This entry gives density of states near the Fermi level and work function for 6 films with (111) faces. The values come from PBEsol calculations in PySCF. The calculations use structures relaxed beforehand with PBE.

| crystal | crystal structure | film | DOS within 0.2 eV of the Fermi level (states/eV per atom) | work function (eV) |
|---|---|---|---|---|
| Pd(111) | fcc | 9.1 Å | 2.3 | 5.295 |
| PdPt3(111) | Cu3Au type | 6.9 Å | 2.2 | 5.757 |
| Ru(111) | fcc | 6.6 Å | 1.0 | 5.354 |
| Au3Pt2(111) | – | 12 Å, Pt at the surface | 0.6 | 6.000 |
| PtSn2(111) | fluorite | 11.3 Å | 0.4 | 4.142 |
| Au(111) | – | 12 Å, Au at the surface | 0.3 | 5.334 |

Work function says little about density of states near the Fermi level in this set. No clear pattern shows. Pd(111) and Au(111) have nearly the same work function, 5.295 eV and 5.334 eV. Their density of states near the Fermi level differs clearly: 2.3 states/eV per atom for Pd(111), 0.3 states/eV per atom for Au(111).